**Table of mean nearest-neighbour distance and minimum direct gap for crystals that contain germanium**

The table lists the mean nearest-neighbour distance and minimum direct gap of 12 crystals that contain germanium, calculated with r2SCAN+SOC in the unnamed code.

```
crystal            mean nearest-neighbour distance (Å)  minimum direct gap (eV)
Cu2HgGeS4 (I-42m)                                2.303                      0.3
Si4Ge (C2/m)                                     2.362                      1.1
Si11Ge (P3m1)                                    2.359                      1.7
Hf3GeO8 (P-4m2)                                  1.994                      1.7
ZnGeN2 (Pna2_1)                                  1.898                      2.3
GeO2 (Pbca)                                      1.869                      2.9
GeC (wurtzite)                                   1.974                      3.3
GeC (P3m1)                                       1.976                      3.5
Si5GeC6 (P3m1)                                   1.892                      3.5
GeC (zinc blende)                                1.978                      3.7
GeO2 (P4_12_12)                                  1.744                      4.2
HfGeO4 (I4_1/a)                                  1.830                      5.1
```

The largest mean nearest-neighbour distance belongs to Si4Ge (2.362 Å). The smallest belongs to GeO2 (P4_12_12) (1.744 Å). The minimum direct gap and the mean nearest-neighbour distance tend to run in opposite directions: a larger minimum direct gap usually comes with a smaller mean nearest-neighbour distance. The tendency fails for GeC (zinc blende) and GeO2 (Pbca). Although GeC (zinc blende) has the larger minimum direct gap, 3.7 eV against 2.9 eV, its mean nearest-neighbour distance of 1.978 Å is larger than the 1.869 Å of GeO2 (Pbca).